Distance to the site's neighbours and density of states near the Fermi level for a set of point defects in crystals that contain selenium

The table below lists the distance to the site's neighbours and density of states near the Fermi level of 7 point defects in crystals that contain selenium, all calculated with PBEsol in VASP 6.6.1.

| crystal | crystal structure | defect | mean distance to neighbours (Å) | DOS within 0.4 eV of the Fermi level (states/eV per atom) |
|---|---|---|---|---|
| HfSnSe2S2 | – | 25% Cl, sheet | 2.745 | 0.18 |
| HfPtTeSe3 | – | 25% P, sheet | 2.458 | 0.18 |
| TiSnSe4 | – | 25% Sb, sheet | 2.717 | 0.28 |
| InAgSe2 | R-3m | 25% Zn | 2.719 | 0.37 |
| Se | Pbam | 6.25% I | 3.058 | 0.48 |
| PdSe2 | Pa-3 | Br-doped, cell of 24 atoms | 2.739 | 0.54 |
| VSe2 | – | 8.33% Nb, sheet | 2.557 | 0.59 |

The density of states near the Fermi level and the distance to the site's neighbours do not appear to be related in any clear way for these crystals. Of all the crystals here, Se with 6.25% I has the largest distance to the site's neighbours (3.058 Å), while HfPtTeSe3 with 25% P has the smallest (2.458 Å).